**Band gap, formation energy and density of crystals of space group R-3 that contain oxygen**

The table below lists the band gap, formation energy and density of 6 crystals of space group R-3 that contain oxygen, all calculated with PBE in SIESTA 5.4.2.

```
crystal,band gap (eV),formation energy (eV/atom),density (g/cm³)
LaZn2SbO6,2.50,-1.91,5.7
Na2MgC2O6,4.31,-1.91,2.6
Li2MgC2O6,4.37,-1.97,2.5
HfWH2O6,2.05,-1.98,8.3
La2ZnNiO6,0.92,-2.30,6.9
CaSc2SnO6,3.51,-2.85,4.2
```

Looking at density alone, HfWH2O6 leads with 8.3 g/cm³, and Li2MgC2O6 trails with 2.5 g/cm³. By and large, the higher the density, the smaller the band gap. HfWH2O6 and La2ZnNiO6 go against this tendency. HfWH2O6 has the higher density (8.3 g/cm³ against 6.9 g/cm³), yet its band gap is larger than that of La2ZnNiO6: 2.05 eV compared with 0.92 eV.

As a rule, PBE gives volumes a little larger than measured, and densities correspondingly a little too low.